# Crystals of space group P6_3mc that contain carbon: density, mean nearest-neighbour distance and lattice parameter c

For 7 crystals of space group P6_3mc that contain carbon, the table gives the density, mean nearest-neighbour distance and lattice parameter c, as calculated with MACE-MPA-0+D3(BJ) in MACE. No calculation is needed for the mean atomic mass, which follows from the formula.

```
crystal	mean atomic mass (u)	density (g/cm³)	mean nearest-neighbour distance (Å)	c (Å)
TiCO4	20.6	2.100	1.4405	8.4036
TiSiC2	25.0	3.595	1.9144	10.8053
SiSnC2	42.7	5.354	1.9587	11.1048
YGaCO	46.7	5.782	2.0545	10.6763
NbGaC2	46.7	5.848	2.0337	10.8433
HfSiC2	57.6	7.272	1.9732	11.0788
HfC	95.3	11.111	2.1772	9.2539
```

- Lattice parameter c: maximum 11.1048 Å (SiSnC2), minimum 8.4036 Å (TiCO4).
- Sorting by density gives no clear order in the lattice parameter c.
- Of the crystals, 3 contain silicon. Their mean lattice parameter c is 10.9963 Å, against 9.7943 Å for the others.